**Calculated band gap, formation energy and lattice parameter b of crystals of space group P2_1/m that contain fluorine**

In the table, 6 crystals of space group P2_1/m that contain fluorine are listed together with their band gap, formation energy and lattice parameter b, obtained from PBEsol calculations performed in VASP 6.6.1. Mean atomic masses were derived from the formulas and are not outputs of the calculations.

| crystal | band gap (eV) | formation energy (eV/atom) | mean atomic mass (u) | b (Å) |
|---|---|---|---|---|
| NaLi2F3 | 7.5 | -2.8502 | 16 | 2.957 |
| Ba2BrClF2 | 4.8 | -3.2817 | 71 | 4.398 |
| BaSrI2F2 | 4.0 | -2.9099 | 86 | 4.559 |
| Ba2HI2F | 3.2 | -2.2094 | 91 | 4.635 |
| NaMoO3F | 3.2 | -2.2710 | 31 | 3.687 |
| RbY2AgF8 | 2.7 | -3.3632 | 44 | 3.951 |

Within this set, the formation energy cannot be inferred from the mean atomic mass in any clear way. Of the crystals listed, Ba2HI2F has the highest formation energy, -2.2094 eV/atom, and RbY2AgF8 has the lowest formation energy, -3.3632 eV/atom.